Calculated electron affinity and band gap of films that contain phosphorus

For 6 films that contain phosphorus, I calculated the electron affinity and band gap with PBE in SIESTA. The results are in the table below. The structures were not relaxed in these calculations but had been relaxed with LDA before.

```
crystal,crystal structure,film,electron affinity (eV),band gap (eV)
AlGa4As3P2(11-20),R3m,3.9 Å,3.538,1.8
AlIn4As2P3(11-20),R3m,8.2 Å,3.773,1.3
InP(10-10),wurtzite,14.2 Å,3.826,1.2
Ga2AsP(11-20),R3m,7.8 Å,3.918,1.1
In5SbAs2P2(100),I-4m2,8.6 Å,3.681,0.9
BaCuP(11-20),P6_3/mmc,6.1 Å,2.324,0.5
```

As far as this table shows, the band gap gives no clear indication of the electron affinity. Of the crystals in the table, 3 contain indium. Their mean electron affinity is 3.760 eV, while that of the others is 3.260 eV. At 3.918 eV, the electron affinity of Ga2AsP(11-20) is the largest in the table. That of BaCuP(11-20), at 2.324 eV, is the smallest.